This table holds band gaps for 12 crystals that contain oxygen. The calculations used HSEsol as implemented in the unnamed code. All crystal structures had been relaxed with PBE before these calculations. Mean atomic masses come from the formulas, not from the calculations.

```
crystal        structure  band gap (eV)  mean atomic mass (u)
CsScMo2O8          P-3m1          5.076                    41
Li2TaNbO6            R-3          4.158                    38
LiTaO3              Pnma          3.948                    47
Zr2HfTiO8           Pmm2          3.742                    45
LiTaO3            P4/mbm          3.712                    47
Si2SnCO8            Cmmm          3.609                    26
NaMnAsO4            Pnma          2.932                    31
Na12CuAgAu2O8       Amm2          2.920                    40
AlCuO2              P3m1          0.000                    31
LaNiO3              R-3c          0.000                    49
GaCuO2               R3m          0.000                    41
BaSrHfRuO6         F-43m          0.000                    60
```

The mean band gap is 0.973 eV for the 3 crystals that contain copper and 3.020 eV for the rest. We see no clear link between the mean atomic mass and the band gap here.

Calculations like these cannot tell whether each crystal can be made. Some of them exist only on paper.